In the table I have put together the substitution energy and maximum atomic spin moment of 8 point defects in crystals that contain bismuth. I calculated every value myself in VASP 6.6.1 at the PBEsol level.

| crystal | crystal structure | defect | substitution energy (eV) | max. spin moment of an atom (μB) |
|---|---|---|---|---|
| AlFeBi2O6 | R3 | Ru-doped, cell of 40 atoms | 1.42 | 3.894 |
| NaSn2BiO6 | R3 | In-doped, cell of 30 atoms | 1.47 | 0.153 |
| FeBi2 | I4/mcm | Sn-doped, cell of 24 atoms | -0.40 | 2.420 |
| Bi2SO2 | I4/mmm | N-doped, cell of 25 atoms | 4.06 | 0.126 |
| NdBi2BrO4 | P4/mmm | Pb-doped, cell of 32 atoms | -0.07 | 2.652 |
| LaBiO3 | R3c | Sn-doped, cell of 30 atoms | 0.31 | 0.293 |
| Na3Bi | Fm-3m | Ge-doped, cell of 32 atoms | 1.72 | 0.217 |
| MoBi6O12 | R-3 | P-doped, cell of 38 atoms | 5.25 | 0.272 |

I found the highest substitution energy for P-doped MoBi6O12, at 5.25 eV, while the lowest belongs to Sn-doped FeBi2, at -0.40 eV. The maximum atomic spin moment and the substitution energy mostly move in opposite directions: when the maximum atomic spin moment is larger, the substitution energy is usually lower. I noticed at least one case that does not fit. With 3.894 μB, the maximum atomic spin moment of Ru-doped AlFeBi2O6 is larger than the 2.420 μB of Sn-doped FeBi2, but the substitution energy of Ru-doped AlFeBi2O6 is higher, at 1.42 eV against -0.40 eV. The comparison of P-doped MoBi6O12 with In-doped NaSn2BiO6 breaks the tendency too: P-doped MoBi6O12 has a larger maximum atomic spin moment, 0.272 μB rather than 0.153 μB, but a substitution energy that is higher, 5.25 eV rather than 1.47 eV.

I treated the defects as neutral, and the defect energies are given for exchange of atoms with the pure elements.